The rows hold 12 films with (10-10) faces. Their minimum direct gap, ionisation energy and electron affinity are calculated values, obtained with LDA in CP2K. The geometries come from an earlier relaxation with r2SCAN.

| crystal | crystal structure | film | minimum direct gap (eV) | ionisation energy (eV) | electron affinity (eV) |
|---|---|---|---|---|---|
| CsCaBr3(10-10) | P6_3/mmc | 20.0 Å | 4.063 | 6.3 | 2.274 |
| MgTe(10-10) | wurtzite | 11.9 Å | 2.294 | 6.1 | 3.824 |
| Al5GaN6(10-10) | P31m | 9.4 Å | 2.896 | 6.0 | 3.125 |
| Cs2MgCdBr6(10-10) | P-3m1 | 6.6 Å | 3.369 | 6.0 | 2.642 |
| MgO(10-10) | wurtzite | 8.6 Å | 2.803 | 5.6 | 2.941 |
| ZnTe(10-10) | P6_3mc | 11.1 Å | 1.313 | 5.3 | 3.969 |
| Al2GaB3N6(10-10) | P31m | 4.3 Å | 1.910 | 5.2 | 3.416 |
| SiC(10-10) | P6_3mc | 10.7 Å, H-capped | 2.614 | 4.9 | 2.323 |
| AlGaInAs3(10-10) | P6_3mc | 10.6 Å | 0.765 | 4.9 | 4.158 |
| MgS(10-10) | P6_3mc | 3.5 Å | 0.999 | 4.8 | 3.778 |
| InSb(10-10) | wurtzite | 15.9 Å | 0.287 | 4.7 | 4.385 |
| Mg3Se2S(10-10) | P-3m1 | 6.6 Å | 0.676 | 4.4 | 3.730 |

The electron affinity of InSb(10-10) is the largest here, at 4.385 eV. That of CsCaBr3(10-10) is the smallest, at 2.274 eV. Sort the rows by minimum direct gap, and the electron affinity mostly falls. ZnTe(10-10) and Mg3Se2S(10-10) go against this. ZnTe(10-10) has the larger minimum direct gap (1.313 eV against 0.676 eV) but the larger electron affinity (3.969 eV against 3.730 eV). Compare also Al5GaN6(10-10) and SiC(10-10). Al5GaN6(10-10) has the larger minimum direct gap: 2.896 eV, while SiC(10-10) has 2.614 eV. Its electron affinity is nevertheless larger: 3.125 eV, while SiC(10-10) has 2.323 eV.